# Comparison of crystals of space group P3m1 by lattice parameter a, formation energy and density

This entry collects 10 crystals of space group P3m1. For each one, the lattice parameter a, formation energy and density were calculated with PBE+D3(BJ)-ATM, and the runs were done in the unnamed plane-wave code.

```
crystal	a (Å)	formation energy (eV/atom)	density (g/cm³)
NaLiO2	3.453	-1.24	2.484
ZrTiSe2S2	3.571	-1.37	4.657
GaCuSeS	3.769	-0.22	4.763
GaInSeS	3.815	-0.56	4.836
GaTlSeS	3.864	-0.35	6.200
GaAgSeS	3.956	-0.03	5.059
NaLiS2	4.185	-0.98	2.099
NaLiSe2	4.380	-0.86	3.617
MgZnAsF	4.547	-1.07	3.747
NaLiTe2	4.704	-0.67	4.326
```

The formation energy mostly follows the density. Crystals whose density is higher generally show a higher formation energy. The trend does not hold for ZrTiSe2S2 compared with NaLiS2. Although ZrTiSe2S2 has the higher density, 4.657 g/cm³ against 2.099 g/cm³, its formation energy of −1.37 eV/atom is lower than the −0.98 eV/atom of NaLiS2. The formation energy spans a range from −1.37 eV/atom for ZrTiSe2S2 up to −0.03 eV/atom for GaAgSeS, which mark the lowest and highest values in the set. A mean formation energy of −0.29 eV/atom is found for the 4 crystals that contain gallium, against −1.03 eV/atom for the remaining ones.